### Crystals that contain carbon, calculated density and volume per atom

10 crystals that contain carbon. Columns: density and volume per atom. Values calculated with WC, run in SIESTA. Mean atomic mass: taken from the formula, not computed. Caveat: some of these crystals exist only on paper, and calculations of this kind do not show which of them can be made.

```
crystal    structure  density (g/cm³)  mean atomic mass (u)  volume per atom (Å³)
Ta2NbPC2          Pm            10.28                    85                13.725
Ta2C            Pbcn            15.17                   125                13.642
Hf2WC3        I4/mmm            13.83                    96                11.545
TiNbCN          P3m1             6.52                    42                10.623
Nb3Mo2CN4       Amm2             8.51                    54                10.515
NbCrW2C4        Pmm2            11.47                    70                10.146
ZrC2          P6/mmm             6.68                    38                 9.556
TiVCN         P4/mmm             5.66                    31                 9.160
Cr6C5           C2/m             6.21                    34                 9.039
LiC6          P6/mmm             2.15                    11                 8.727
```

In most rows a larger volume per atom goes with a higher mean atomic mass. TiNbCN and NbCrW2C4 go against the trend. Volume per atom: 10.623 Å³ and 10.146 Å³. Mean atomic mass: 42 u and 70 u, so the mean atomic mass of TiNbCN is lower. Ta2NbPC2 has the largest volume per atom in the table, 13.725 Å³. LiC6 has the smallest, 8.727 Å³.